The table below lists the Debye temperature, shear modulus, mean nearest-neighbour distance and Poisson's ratio of 10 crystals that contain tin, calculated with GFN1-xTB in tblite.

```
crystal     structure  elastic Debye temperature (K)  shear modulus (GPa)  mean nearest-neighbour distance (Å)  Poisson's ratio
SiSn           P6_3mc                          237.1                   20                                 2.61            0.356
Si3Ge4Sn3         R3m                          255.4                   24                                 2.52            0.333
Si2Ge4SnPb        I-4                          264.5                   30                                 2.51            0.312
Si6GeSn5           Cm                          270.7                   25                                 2.46            0.341
Si3Ge5Sn2        Imm2                          302.4                   32                                 2.47            0.308
Si6Ge5Sn         P31m                          357.4                   36                                 2.46            0.297
Si5Sn            P2/m                          409.9                   38                                 2.43            0.291
Si7Sn           P-43m                          434.9                   40                                 2.44            0.300
Si7Sn           I-42m                          440.4                   40                                 2.43            0.297
Si3Ge2SnC2         Cm                          452.4                   56                                 2.08            0.286
```

At one end of the Debye temperature range stands Si3Ge2SnC2 with 452.4 K. At the other end stands SiSn with 237.1 K. The shear modulus and the Debye temperature tend to rise together: where the shear modulus is higher, the Debye temperature is usually higher too. The trend does not hold for every pair. Si2Ge4SnPb has the higher shear modulus (30 GPa against 25 GPa), yet its Debye temperature is lower than that of Si6GeSn5 (264.5 K against 270.7 K).